The table below lists the mean nearest-neighbour distance and surface energy of 8 films that contain cadmium. I calculated all values with PET-OMAD-S in UPET.

| crystal | crystal structure | film | mean nearest-neighbour distance (Å) | surface energy (J/m²) |
|---|---|---|---|---|
| Cd4SeS3(11-20) | P3m1 | 4.2 Å | 2.46 | 0.321 |
| CdCN2(11-20) | R-3m | 15.9 Å | 1.50 | 0.456 |
| CdSe(110) | zinc blende | 8.6 Å | 2.58 | 0.333 |
| CdBiBrO2(010) | P2_1/m | 4.2 Å | 2.21 | 0.407 |
| ZnCdHgTe3(11-20) | P3m1 | 6.7 Å | 2.69 | 0.237 |
| ZnCd2Hg2S5(010) | Cm | 8.1 Å | 2.40 | 0.328 |
| CdPb4Te5(110) | I4/m | 21.2 Å | 3.02 | 0.297 |
| ZnCdSeS(11-20) | P3m1 | 6.2 Å | 2.36 | 0.379 |

Crystals with a higher surface energy mostly have a smaller mean nearest-neighbour distance. CdSe(110) and Cd4SeS3(11-20) go against this: with 0.333 J/m² against 0.321 J/m², CdSe(110) has the higher surface energy, while its mean nearest-neighbour distance (2.58 Å) is larger than that of Cd4SeS3(11-20) (2.46 Å). The highest surface energy in the table belongs to CdCN2(11-20), at 0.456 J/m², and the lowest to ZnCdHgTe3(11-20), at 0.237 J/m².